On the electron affinity and minimum direct gap of films with (001) faces

What follows is a table of 8 films with (001) faces together with their electron affinity and minimum direct gap. The values are not measured but calculated, using RPBE as implemented in GPAW. The geometries on which these values rest were obtained earlier by relaxation with PBE.

| crystal | crystal structure | film | electron affinity (eV) | minimum direct gap (eV) |
|---|---|---|---|---|
| Li2CO3(001) | C2/c | 8.7 Å | 0.994 | 5.00 |
| HfO2(001) | – | 8 Å, Hf at the surface | 1.909 | 3.19 |
| PbF2(001) | Pnma | 11.7 Å | 1.962 | 4.57 |
| MgTi2O5(001) | Cmcm | 5.1 Å | 3.229 | 3.02 |
| Hf3W2O10(001) | – | 8 Å, W at the surface | 3.361 | 0.51 |
| ZrSiO4(001) | I4_1/a | 8.0 Å | 3.428 | 3.91 |
| HfTiO4(001) | P2/c | 10.2 Å | 3.643 | 2.27 |
| SiGeN2O(001) | P2_1 | 9.7 Å | 3.737 | 2.83 |

Comparing the electron affinity with the minimum direct gap, one finds that a larger electron affinity goes with a smaller minimum direct gap in most of the table. A departure from this tendency is seen for ZrSiO4(001) and MgTi2O5(001). Of the two, ZrSiO4(001) has the larger electron affinity, 3.428 eV compared with 3.229 eV, whereas its minimum direct gap, 3.91 eV, is larger than the 3.02 eV of MgTi2O5(001). Another departure occurs between SiGeN2O(001) and Hf3W2O10(001). Here SiGeN2O(001) combines the larger electron affinity, 3.737 eV as against 3.361 eV, with a minimum direct gap of 2.83 eV that is larger than that of Hf3W2O10(001) (0.51 eV). Among the 3 crystals that contain hafnium, the minimum direct gap is 1.99 eV on average, while the remaining crystals give a mean of 3.87 eV. The largest minimum direct gap in the table belongs to Li2CO3(001) and the smallest to Hf3W2O10(001), the two values being 5.00 eV and 0.51 eV.